**Crystals of space group I-4: band gaps**

The following table gives band gaps for 9 crystals of space group I-4. The values were obtained from LAK calculations performed with VASP. The geometries were not optimised in these runs but taken from relaxations performed with r2SCAN. Unlike the other columns, the mean atomic mass is determined by the formula alone.

| crystal | mean atomic mass (u) | band gap (eV) |
|---|---|---|
| Zr2NbVO8 | 38 | 0.98 |
| KLaZrTiO6 | 41 | 3.26 |
| Hf2NbVO8 | 52 | 1.01 |
| ZnIn2S4 | 60 | 2.47 |
| BaSrHfSnO6 | 62 | 5.17 |
| InTlAg2S4 | 83 | 0.48 |
| Mg4HgTe5 | 94 | 2.33 |
| Al2HgTe4 | 109 | 1.63 |
| In2HgTe4 | 134 | 1.09 |

Among the crystals listed, BaSrHfSnO6 has the largest band gap (5.17 eV) and InTlAg2S4 the smallest (0.48 eV). No clear relation between mean atomic mass and band gap is evident in this table.

Whether all of these crystals can be made is not addressed by calculations of this type, and some of them are purely hypothetical.